# Point defects in crystals that contain lithium compared by defect formation energy, maximum gap near the Fermi level and maximum atomic spin moment

Using the unnamed code, the defect formation energy, maximum gap near the Fermi level and maximum atomic spin moment of 11 point defects in crystals that contain lithium were calculated with r2SCAN. The results are set out in the table below.

| crystal | crystal structure | defect | defect formation energy (eV) | max. gap near the Fermi level (eV) | max. spin moment of an atom (μB) |
|---|---|---|---|---|---|
| LiF | rock salt | F interstitial, cell of 33 atoms | 8.42 | 7.8 | 0.44 |
| LiAlO2 | P4_12_12 | Li vacancy, cell of 31 atoms | 5.71 | 5.4 | 0.17 |
| Na3LiAl4O8 | C2 | Na vacancy (site 2 of 2), cell of 31 atoms | 4.65 | 4.6 | 0.14 |
| Li2SiO3 | Cmc2_1 | Li-on-Si antisite, cell of 48 atoms | 10.33 | 4.4 | 1.02 |
| NaLi3H4 | Pm-3m | Na vacancy, cell of 31 atoms | 3.32 | 4.1 | 0.06 |
| NaLiNb2O6 | R3 | Li vacancy, cell of 39 atoms | 5.43 | 3.5 | 0.09 |
| LiH3C3N3ClO3 | R3m | H vacancy, cell of 27 atoms | 2.93 | 3.1 | 0.44 |
| LiH | rock salt | H vacancy, cell of 53 atoms | 0.58 | 2.0 | 0.01 |
| LiGe2N3 | Cmc2_1 | Ge vacancy, cell of 35 atoms | 8.75 | 1.9 | 1.13 |
| Na2LiRh3O6 | C2/m | Na vacancy, cell of 35 atoms | 2.61 | 1.6 | 0.08 |
| LiLa2FeO6 | R-3 | Fe-on-La antisite, cell of 40 atoms | 7.76 | 1.3 | 4.03 |

As a rule, though not always, the crystals whose maximum atomic spin moment is larger are also those whose defect formation energy is higher. Compare the H vacancy in LiH3C3N3ClO3 with the Li vacancy in NaLiNb2O6. The maximum atomic spin moment of the H vacancy in LiH3C3N3ClO3 is 0.44 μB, that of the Li vacancy in NaLiNb2O6 0.09 μB, and yet the defect formation energy of the H vacancy in LiH3C3N3ClO3 (2.93 eV) is lower than that of the Li vacancy in NaLiNb2O6 (5.43 eV). Dividing the table into the 3 crystals that contain hydrogen and those that do not gives mean defect formation energy values of 2.28 eV and 6.71 eV respectively. These are neutral defects, and the energies quoted assume that atoms are exchanged with the pure elements.